## Results for crystals that contain barium: band gap and net spin moment per atom

The table lists band gap and net spin moment per atom for 6 crystals that contain barium. We compute all values with optB88-vdW in SIESTA. The structures come from an earlier relaxation with PBE, a different method from the one used here.

```
crystal            band gap (eV)  net moment per atom (μB)
Ba2ZrRuO6 (Fm-3m)          0.000                      0.20
BaCrSb2 (I4/mmm)           0.000                      0.00
Ba2TaRuO6 (Fm-3m)          0.000                      0.10
Ba2TaFeO6 (Fm-3m)          0.234                      0.50
BaNiF4 (Cmc2_1)            0.908                      0.33
BaMnF4 (Cmc2_1)            2.014                      0.83
```

For the 3 entries that contain oxygen, the mean band gap comes to 0.078 eV. The other entries give 0.974 eV. We see a general tendency for a larger band gap to go with a larger net spin moment per atom. BaNiF4 and Ba2TaFeO6 do not fit the tendency. With the larger band gap (0.908 eV against 0.234 eV), BaNiF4 still has the smaller net spin moment per atom (0.33 μB against 0.50 μB).